Table: elastic constant C12, density and elastic constant C33 for crystals that contain selenium

Below are 11 crystals that contain selenium with their elastic constant C12, density and elastic constant C33. The values were calculated with SevenNet-0+D3(BJ), using SevenNet 0.13.0. For completeness: the mean atomic mass is derived from the formula alone.

<table>
<tr><th>crystal</th><th>structure</th><th>C12 (GPa)</th><th>density (g/cm³)</th><th>mean atomic mass (u)</th><th>C33 (GPa)</th></tr>
<tr><td>ZrHf3Se8</td><td>P-42m</td><td>92</td><td>7.590</td><td>105</td><td>148.42</td></tr>
<tr><td>MoTeSe</td><td>R3m</td><td>68</td><td>7.481</td><td>101</td><td>65.75</td></tr>
<tr><td>ZnAlAsSe</td><td>R3m</td><td>50</td><td>4.515</td><td>62</td><td>116.51</td></tr>
<tr><td>Cd4TeSeS2</td><td>P3m1</td><td>44</td><td>5.291</td><td>90</td><td>76.05</td></tr>
<tr><td>InSb3Te4Se2</td><td>R3m</td><td>42</td><td>6.525</td><td>115</td><td>51.98</td></tr>
<tr><td>GaTlSeS</td><td>P3m1</td><td>37</td><td>6.327</td><td>96</td><td>50.24</td></tr>
<tr><td>In4Se3S</td><td>P3m1</td><td>33</td><td>5.226</td><td>91</td><td>53.44</td></tr>
<tr><td>HfSe2</td><td>CdI2 type</td><td>31</td><td>7.727</td><td>112</td><td>44.11</td></tr>
<tr><td>InSe</td><td>R3m</td><td>31</td><td>5.405</td><td>97</td><td>21.95</td></tr>
<tr><td>Ga2Tl2TeSe3</td><td>P3m1</td><td>24</td><td>6.529</td><td>114</td><td>31.12</td></tr>
<tr><td>Al4TeSeS2</td><td>R3m</td><td>15</td><td>3.283</td><td>47</td><td>42.08</td></tr>
</table>

As a tendency, a higher elastic constant C33 goes with a higher elastic constant C12. Not every pair follows the tendency. Al4TeSeS2 has a higher elastic constant C33 than InSe (42.08 GPa against 21.95 GPa), yet its elastic constant C12 of 15 GPa is lower than the 31 GPa of InSe. The elastic constant C12 ranges from 15 GPa for Al4TeSeS2 to 92 GPa for ZrHf3Se8.